### Calculated birefringence and maximum zone-centre phonon frequency without LO shift for crystals of three elements

Unnamed-code calculations at the r2SCAN level gave the birefringence and maximum zone-centre phonon frequency without LO shift of the 12 crystals of three elements listed here.

| crystal | birefringence, extraordinary less ordinary index | max. phonon at Γ, no LO shift (cm⁻¹) |
|---|---|---|
| CsCdBr3 (P6_3/mmc) | 0.054 | 180 |
| HfRhSb (half-Heusler) | 0.000 | 202 |
| Cs2PtBr6 (Fm-3m) | 0.000 | 225 |
| Cd4SeS3 (P-43m) | 0.000 | 276 |
| MgCd3S4 (I-42m) | −0.003 | 340 |
| Al3AsP2 (P3m1) | 0.001 | 443 |
| CaSb2O6 (P-31m) | −0.179 | 665 |
| MgHfF6 (R-3) | 0.000 | 668 |
| SiPb2O4 (I4/mmm) | −0.257 | 691 |
| LiTaO3 (R-3) | −0.324 | 793 |
| AlCuO2 (P6_3/mmc) | −0.359 | 862 |
| CaCO3 (R-3c) | −0.171 | 1443 |

The maximum zone-centre phonon frequency without LO shift is highest for CaCO3 (1443 cm⁻¹) and lowest for CsCdBr3 (180 cm⁻¹). As a rule, a higher birefringence goes with a lower maximum zone-centre phonon frequency without LO shift in this table. One exception: Al3AsP2 has a higher birefringence than HfRhSb (0.001 against 0.000), while its maximum zone-centre phonon frequency without LO shift is higher (443 cm⁻¹ against 202 cm⁻¹).